We calculated the mean nearest-neighbour distance and density of 11 crystals of space group P4/mmm that contain bismuth with SevenNet-0 in SevenNet 0.13.0. The table collects the results. The column of mean atomic mass comes from the formula, not from the calculations.

```
crystal    mean nearest-neighbour distance (Å)  mean atomic mass (u)  density (g/cm³)
Pt8Bi2Te                                 2.814                 191.5            16.87
TiZnBi2O6                                2.094                  62.7             8.43
KBiS2                                    2.900                  78.0             4.92
PbBi                                     3.491                 208.1            10.81
InPt6Bi                                  2.857                 186.8            17.80
LiZr2BiO6                                2.232                  49.4             5.77
K2NbBiO6                                 2.213                  47.6             5.47
Ba2ScBiO6                                2.278                  62.5             6.67
NbPb2BiO6                                2.253                  81.2             8.53
LaSc2BiO6                                2.201                  53.4             6.56
Ca2NbBiO6                                2.212                  47.8             5.25
```

The crystals with a higher mean atomic mass mostly also have a larger mean nearest-neighbour distance. Against this tendency, TiZnBi2O6 has a higher mean atomic mass than LiZr2BiO6 (62.7 u and 49.4 u) and still a smaller mean nearest-neighbour distance (2.094 Å and 2.232 Å).

Pt8Bi2Te is a further exception: its mean atomic mass is higher than that of KBiS2 (191.5 u vs. 78.0 u), yet its mean nearest-neighbour distance is smaller than that of KBiS2 (2.814 Å vs. 2.900 Å). PbBi has the largest mean nearest-neighbour distance in the table (3.491 Å), and TiZnBi2O6 has the smallest mean nearest-neighbour distance (2.094 Å).